Computed formation energy and lattice parameter c for crystals of space group R3 that contain chlorine

The table below gives the formation energy and lattice parameter c of 6 crystals of space group R3 that contain chlorine, all calculated with PET-OMat-S+D3(BJ) in UPET 0.3.1.

```
crystal,formation energy (eV/atom),c (Å)
SnPbCl6,-1.33,17.00
ScGaCl6,-1.88,17.63
ScAlCl6,-2.12,17.53
TiPbCl6,-1.68,16.58
LuScCl6,-2.50,17.72
YScCl6,-2.51,17.71
```

On the whole, crystals with a larger lattice parameter c have a lower formation energy, though not without exceptions. Take SnPbCl6 and TiPbCl6, which do not fit: the lattice parameter c of SnPbCl6 is larger (17.00 Å, against 16.58 Å for TiPbCl6), whilst its formation energy is higher (-1.33 eV/atom, against -1.68 eV/atom). Of all the crystals here, LuScCl6 has the largest lattice parameter c (17.72 Å) and TiPbCl6 the smallest (16.58 Å).